# Overview of change in volume per atom, distance to the site's neighbours, gap between filled and empty levels and maximum atomic spin moment in point defects in crystals that contain lanthanum

The change in volume per atom, distance to the site's neighbours, gap between filled and empty levels and maximum atomic spin moment shown here for 9 point defects in crystals that contain lanthanum come from r2SCAN calculations run in the unnamed code.

```
crystal,crystal structure,defect,change in volume (%),mean distance to neighbours (Å),gap between filled and empty levels (eV),max. spin moment of an atom (μB)
BaLaAlS4,P2_1/m,"Gd-doped, cell of 28 atoms",-0.80,2.85,2.191,7.011
LaCO,C2/m,"Gd-doped, cell of 24 atoms",-1.86,2.34,3.327,6.928
La3FeO6,R3,16.7% N,-0.41,1.78,1.516,2.953
LiLa2FeO6,R-3,16.7% S,19.54,2.38,0.947,2.508
LaAlO3,R-3c,7.14% Ni,0.35,1.94,0.000,0.970
LaVO4,I4_1/amd,"Ti-doped, cell of 36 atoms",0.75,1.81,0.000,0.158
LaNbO4,I4_1/a,"Ge-doped, cell of 48 atoms",-0.46,1.78,0.000,0.147
LaCuO2,R-3m,12.5% Cd,1.56,2.13,0.292,0.146
LaAsO4,I4_1/a,"Sn-doped, cell of 24 atoms",3.22,1.96,0.000,0.146
```

As a rule, a larger maximum atomic spin moment goes with a larger gap between filled and empty levels in this table, though not in every case. Not every pair follows this. For LaAlO3 with 7.14% Ni, the maximum atomic spin moment is larger than for LaCuO2 with 12.5% Cd (0.970 μB against 0.146 μB), but the gap between filled and empty levels is smaller (0.000 eV against 0.292 eV).